We calculate lattice parameter a, band gap and density for 11 crystals of space group R-3m that contain sulfur with PBE+D3, running CP2K 2026.2, and list the results below. Mean atomic mass needs no calculation. The formula fixes it.

| crystal | a (Å) | band gap (eV) | density (g/cm³) | mean atomic mass (u) |
|---|---|---|---|---|
| Ag2SeS | 3.767 | 0.000 | 7.129 | 81.69 |
| NaLuS2 | 3.874 | 2.352 | 5.110 | 65.52 |
| LiSbS2 | 3.887 | 0.982 | 3.937 | 48.21 |
| KLuS2 | 3.936 | 2.274 | 4.723 | 69.55 |
| Cd2SeS | 3.942 | 0.000 | 6.431 | 83.96 |
| CsLuS2 | 3.991 | 2.247 | 5.601 | 93.00 |
| ZnPb3S4 | 4.042 | 0.215 | 7.151 | 101.90 |
| CdPbS2 | 4.050 | 0.846 | 6.817 | 95.93 |
| NaBiS2 | 4.059 | 1.375 | 5.107 | 74.02 |
| Bi2Se2S | 4.144 | 0.155 | 7.178 | 121.59 |
| CsLaS2 | 4.329 | 2.423 | 4.264 | 83.98 |

- Among these crystals, 3 contain lutetium. Their band gap averages 2.291 eV, while the rest average 0.750 eV.
- We see a general tendency for a larger band gap to go with a lower density.
- Not every pair follows the pattern. For NaLuS2 and LiSbS2, the band gaps are 2.352 eV and 0.982 eV, so NaLuS2 has the larger band gap, yet the densities are 5.110 g/cm³ and 3.937 g/cm³, and the density of NaLuS2 is the higher one.